**Crystals that contain gallium: reflectance at 589 nm and refractive index at 193 nm**

For 6 crystals that contain gallium, the reflectance at 589 nm and refractive index at 193 nm were calculated with SCAN using VASP. The results are collected in the following table. The crystal structures had been relaxed with r2SCAN beforehand. Unlike the other columns, the mean atomic mass is derived from the formula alone and not from the calculations.

```
crystal    structure  reflectance at 589 nm (%)  mean atomic mass (u)  refractive index at 193 nm
GaCd2AgO4       Ama2                      12.13                 58.30                        1.87
GaCd2AgO4      I-42m                      13.56                 58.30                        1.91
GaInS2        I4/mcm                      20.35                 62.17                        1.86
AgGaS2        I4/mcm                      24.31                 60.43                        2.23
Ga2InAgS4       I4/m                      24.40                 61.30                        1.91
GaIr            Pnma                      52.90                130.97                        2.48
```

- Ordering the crystals by mean atomic mass shows that the reflectance at 589 nm mostly follows. Those with a higher mean atomic mass usually have a higher reflectance at 589 nm.
- The trend does not hold for all pairs. The mean atomic mass of GaInS2 is higher than that of AgGaS2 (62.17 u against 60.43 u), but its reflectance at 589 nm is lower (20.35 % against 24.31 %).
- Of all crystals listed, GaIr shows the highest reflectance at 589 nm (52.90 %). At the other end of the range stands GaCd2AgO4 (Ama2), with 12.13 %.

Not all of these crystals need exist in practice. Calculations of this kind cannot show whether they can be made, and some exist only on paper.